Computed values for crystals that contain zirconium: formation energy, effective electron mass and band gap

The table below covers 11 crystals that contain zirconium. For each one it gives the formation energy, effective electron mass and band gap as I computed them with LDA in the unnamed plane-wave code.

| crystal | formation energy (eV/atom) | electron mass (mₑ) | band gap (eV) |
|---|---|---|---|
| ZrSiC2 (P6_3mc) | 0.0104 | 0.20 | 0.596 |
| ZrPI (P3m1) | -1.0035 | 0.64 | 1.276 |
| ZrPCl (P3m1) | -1.2421 | 0.97 | 1.560 |
| Zr3HfS8 (P-4m2) | -1.5126 | 0.22 | 0.668 |
| ZrSiGe2O8 (C2/m) | -2.6420 | 0.43 | 2.409 |
| PbZrO3 (cubic perovskite) | -2.7154 | 0.26 | 2.361 |
| SrCaZr4Sn2O12 (I4/mmm) | -3.0967 | 0.46 | 2.687 |
| BaCaZr2O6 (P4/mmm) | -3.5537 | 0.48 | 3.239 |
| SrSc2ZrO6 (R32) | -3.5895 | 0.69 | 3.130 |
| BaSrZr2O6 (R3m) | -3.6259 | 0.57 | 3.334 |
| Zr3HfO8 (P4/mmm) | -3.7982 | 0.76 | 3.316 |

I see a tendency for a higher formation energy to come with a smaller band gap, with a few entries that don't follow it. I'd point to ZrPI and Zr3HfS8 as one exception. The formation energy is -1.0035 eV/atom for ZrPI and -1.5126 eV/atom for Zr3HfS8, while the band gap is 1.276 eV for ZrPI and 0.668 eV for Zr3HfS8, so the band gap of ZrPI is larger despite its higher formation energy.